**Computed mean nearest-neighbour distance, formation energy, Poisson's ratio and transverse speed of sound of crystals that contain gallium**

The table below lists the mean nearest-neighbour distance, formation energy, Poisson's ratio and transverse speed of sound of 16 crystals that contain gallium, all calculated with MACE-MPA-0+D3(BJ) in MACE 0.3.16.

| crystal | mean nearest-neighbour distance (Å) | formation energy (eV/atom) | Poisson's ratio | transverse speed of sound (km/s) |
|---|---|---|---|---|
| GaInSb2 (R3m) | 2.699 | −0.06 | 0.314 | 1.910 |
| Ga2In2Sb3As (Pmm2) | 2.626 | −0.10 | 0.317 | 1.933 |
| AlGaIn2Se6 (Cm) | 2.529 | −0.59 | 0.333 | 1.874 |
| Al2GaIn5Sb2P6 (Pm) | 2.495 | −0.18 | 0.352 | 2.186 |
| Ga3SbAs2 (Pm) | 2.485 | −0.23 | 0.294 | 2.336 |
| AlGaInAs3 (P3m1) | 2.479 | −0.28 | 0.321 | 2.365 |
| GaAs (zinc blende) | 2.457 | −0.32 | 0.287 | 2.643 |
| GaInP2 (P3m1) | 2.413 | −0.26 | 0.308 | 2.718 |
| Ga2GeS (I-42d) | 2.413 | −0.31 | 0.337 | 2.265 |
| Sc8Al2GaInN12 (P-1) | 2.168 | −1.61 | 0.236 | 5.313 |
| GdGaO3 (R3c) | 2.026 | −2.89 | 0.361 | 2.303 |
| ScGa2N3 (Imm2) | 1.972 | −0.94 | 0.319 | 3.562 |
| Sc2GaInO6 (Cm) | 1.953 | −2.78 | 0.336 | 3.047 |
| ScAlGa2O6 (R3) | 1.923 | −2.77 | 0.300 | 4.224 |
| AlGa2N3 (Imm2) | 1.908 | −0.93 | 0.250 | 4.442 |
| Zn2Al3GaO8 (Cm) | 1.906 | −2.50 | 0.340 | 3.769 |

The highest transverse speed of sound in the table belongs to Sc8Al2GaInN12 (5.313 km/s), and the lowest to AlGaIn2Se6 (1.874 km/s). Crystals with a higher transverse speed of sound mostly have a smaller mean nearest-neighbour distance, although the trend is not strict.

The tendency does not hold for GaAs and GdGaO3. Although the transverse speed of sound of GaAs is higher (2.643 km/s against 2.303 km/s), its mean nearest-neighbour distance is larger than that of GdGaO3 (2.457 Å against 2.026 Å). If we separate out the 3 crystals that contain nitrogen, their mean transverse speed of sound is 4.439 km/s, against 2.583 km/s for the remainder of the table.